## Volume per atom and density of crystals of two elements

Below are the volume per atom and density of 18 crystals of two elements. They come from PBE calculations in VASP. The mean atomic mass comes from the chemical formula, not from the calculations.

| crystal | volume per atom (Å³) | mean atomic mass (u) | density (g/cm³) |
|---|---|---|---|
| W3C2 (R-3c) | 11.9 | 115 | 16.1 |
| MoSe3 (Fm-3m) | 17.5 | 83 | 7.9 |
| B4Cl (P-4m2) | 10.0 | 16 | 2.6 |
| Cs3C (Cu3Au type) | 57.9 | 103 | 2.9 |
| WS (NiAs type) | 14.6 | 108 | 12.3 |
| Al4Sn3 (Pm-3m) | 26.9 | 66 | 4.1 |
| Nd4S (Im-3m) | 31.4 | 122 | 6.4 |
| Be4Te (P6/mmm) | 16.0 | 33 | 3.4 |
| Si3Se2 (Pm-3m) | 25.2 | 48 | 3.2 |
| CaSc2 (P6/mmm) | 29.1 | 43 | 2.5 |
| SnSe (I4mm) | 27.8 | 99 | 5.9 |
| AlAs4 (Fmmm) | 19.8 | 65 | 5.5 |
| RuSi5 (F-43m) | 14.5 | 40 | 4.6 |
| CuI3 (Cu3Au type) | 32.5 | 111 | 5.7 |
| Ge5Sn (P4/mmm) | 27.1 | 80 | 4.9 |
| Dy3Br (Fm-3m) | 30.0 | 142 | 7.8 |
| Na6Hf (Fm-3m) | 35.7 | 45 | 2.1 |
| Pb2Se (P4_2/nmc) | 33.5 | 164 | 8.1 |

In most cases, a higher density goes with a higher mean atomic mass. An exception is AlAs4. Its density of 5.5 g/cm³ is higher than the 2.9 g/cm³ of Cs3C. Its mean atomic mass of 65 u is lower than the 103 u of Cs3C. Although the atoms of Cs3C are heavier on average, Cs3C has the lower density. Its atoms occupy more space, 57.9 Å³ against 19.8 Å³ for AlAs4. This fully explains the difference. Another exception involves MoSe3 and CuI3. MoSe3 has the higher density, with 7.9 g/cm³ compared with 5.7 g/cm³ for CuI3. Even so, its mean atomic mass of 83 u is lower than the 111 u of CuI3. CuI3 has heavier atoms than MoSe3, yet a lower density. Its volume per atom of 32.5 Å³, against 17.5 Å³ for MoSe3, accounts for this. W3C2 has the highest density, 16.1 g/cm³. Na6Hf has the lowest density, 2.1 g/cm³.